The table lists mean nearest-neighbour distance and band gap for 14 single layers, calculated with PBEsol in the unnamed plane-wave code.

| crystal | mean nearest-neighbour distance (Å) | band gap (eV) |
|---|---|---|
| GaNiS2BrCl | 2.321 | 0.000 |
| WMoTe3Se | 2.634 | 0.000 |
| Ni2TeSe | 2.375 | 0.000 |
| Ta2PdSe5 | 2.535 | 0.000 |
| Ta2PdTe5 | 2.712 | 0.000 |
| TaRhS4 | 2.369 | 0.354 |
| Sc4Sb4Te3Se8S | 2.721 | 0.783 |
| Sb2Te2S | 2.876 | 0.835 |
| ZrHf2S6 | 2.532 | 1.066 |
| Pd2Pt2Br7Cl | 2.391 | 1.229 |
| PdPtBr4 | 2.424 | 1.292 |
| CdBr2 | 2.768 | 3.327 |
| PbSO3 | 1.698 | 3.731 |
| BN | 1.446 | 4.643 |

Of the crystals listed, Sb2Te2S has the largest mean nearest-neighbour distance (2.876 Å) and BN the smallest mean nearest-neighbour distance (1.446 Å). The mean nearest-neighbour distance varies without clear regard to the band gap.